The table below lists the electron affinity, ionisation energy and band gap of 9 films that contain bromine, calculated with PBE0@PBE in GPAW. Structural relaxation was done beforehand, with PBE.

| crystal | crystal structure | film | electron affinity (eV) | ionisation energy (eV) | band gap (eV) |
|---|---|---|---|---|---|
| Mg2PBr(11-20) | R3m | 4.2 Å | 2.96 | 6.214 | 3.3 |
| TlBr(001) | rock salt | 16.9 Å | 2.45 | 6.408 | 4.0 |
| CsGeBr3(11-20) | R3m | 4.0 Å | 2.14 | 6.665 | 4.5 |
| Li2AgBr3(010) | C2/m | 18.0 Å | 2.63 | 7.190 | 4.6 |
| Ca2BrF3(010) | – | 8 Å, Br at the surface | 2.54 | 7.195 | 4.7 |
| Rb2BrCl(110) | P4/mmm | 11.6 Å | 0.94 | 6.711 | 5.8 |
| K3BrCl2(001) | Immm | 13.8 Å | 0.90 | 7.078 | 6.2 |
| SrCa2Br2F4(110) | – | 10 Å, Br at the surface | 2.61 | 8.825 | 6.2 |
| BaBrCl(100) | P4/nmm | 4.9 Å | 1.57 | 8.689 | 7.1 |

At the top of the range for band gap is BaBrCl(100), with 7.1 eV. At the bottom is Mg2PBr(11-20), with 3.3 eV. There is a general tendency for the band gap to rise with the ionisation energy: a higher ionisation energy mostly goes with a larger band gap. Li2AgBr3(010) and Rb2BrCl(110) go against this tendency. The ionisation energy is higher for Li2AgBr3(010) (7.190 eV) than for Rb2BrCl(110) (6.711 eV), whereas the band gap of Li2AgBr3(010), 4.6 eV, is smaller than that of Rb2BrCl(110), 5.8 eV.